Calculated values of band gaps for crystals that contain calcium

The following table gives the band gaps for 14 crystals that contain calcium. These values come from r2SCAN calculations carried out in Quantum ESPRESSO. The crystal structures had been relaxed with PBEsol before these calculations. The mean atomic mass follows from the formula alone and does not depend on the calculations.

| crystal | mean atomic mass (u) | band gap (eV) |
|---|---|---|
| CaH2 (Pnma) | 14.03 | 3.5 |
| BaCaZrHfO6 (F-43m) | 54.31 | 3.9 |
| CaZnO2 (Cmmm) | 34.36 | 2.2 |
| CaZn3O4 (Pm-3m) | 37.53 | 1.4 |
| CaO2 (I4/mmm) | 24.03 | 3.5 |
| CaF2 (fluorite) | 26.02 | 8.0 |
| Ca3ZnO4 (Pm-3m) | 31.20 | 1.8 |
| BaCaZr2O6 (Amm2) | 45.59 | 4.0 |
| BaCaTi2O6 (P4/mmm) | 36.91 | 2.4 |
| Ba2CaSi6 (P-3m1) | 53.69 | 0.0 |
| CaMgO4 (P2_1/c) | 21.40 | 4.1 |
| CaTi2S4 (P2/m) | 37.72 | 0.0 |
| CaB6 (Pm-3m) | 14.99 | 0.0 |
| BaCaZr2O6 (P4/mmm) | 45.59 | 3.9 |

In this table, the band gap and the mean atomic mass vary largely independently of each other.